## Point defects in crystals that contain silver: calculated change in volume per atom, maximum gap near the Fermi level and distance to the site's neighbours

Using VASP 6.6.1 at the r2SCAN level, we have calculated the change in volume per atom, maximum gap near the Fermi level and distance to the site's neighbours of 11 point defects in crystals that contain silver. The results are collected in the table below.

| crystal | crystal structure | defect | change in volume (%) | max. gap near the Fermi level (eV) | mean distance to neighbours (Å) |
|---|---|---|---|---|---|
| CdAg2SnSeS3 | Cm | Hg-doped, cell of 32 atoms | 1.5 | 0.3 | 2.62 |
| Cs2AgAuCl6 | I4/mmm | Se-doped, cell of 30 atoms | 0.9 | 1.2 | 2.45 |
| AgI | I4/mmm | Te-doped, −0.8% biaxial strain in the (001) plane, cell of 32 atoms | 0.7 | 0.6 | 2.86 |
| Ba2AgSb | Heusler | Cd-doped, cell of 32 atoms | 0.6 | 0.5 | 3.68 |
| Ag3AsS3 | R3c | 16.7% Si | 0.5 | 0.5 | 2.13 |
| Cs2InAgBr6 | Fm-3m | 8.33% Se | 0.1 | 0.5 | 2.66 |
| AlGaAg2Se4 | I-4 | Zn-doped, cell of 32 atoms | -0.1 | 1.2 | 2.43 |
| K3Ag3As2 | R-3m | S-doped, cell of 32 atoms | -0.7 | 1.4 | 2.52 |
| Ag3SO4F | P-43m | Na-doped, cell of 36 atoms | -0.8 | 1.3 | 2.38 |
| Cs2AgBiBr6 | Fm-3m | Mg-doped, cell of 40 atoms | -3.6 | 1.6 | 2.71 |
| AgIO3 | P6_3 | 16.7% W | -5.2 | 2.1 | 1.78 |

On the whole, the data show an inverse tendency, with a smaller maximum gap near the Fermi level mostly found alongside a larger change in volume per atom. Comparing Se-doped Cs2AgAuCl6 with Cs2InAgBr6 with 8.33% Se illustrates a departure from the trend. With a change in volume per atom of 0.9 % against 0.1 %, Se-doped Cs2AgAuCl6 might be expected to follow the pattern, yet its maximum gap near the Fermi level of 1.2 eV is larger than the 0.5 eV found for Cs2InAgBr6 with 8.33% Se. AgIO3 with 16.7% W shows the largest maximum gap near the Fermi level of the set (2.1 eV). At the other end lies Hg-doped CdAg2SnSeS3, with 0.3 eV.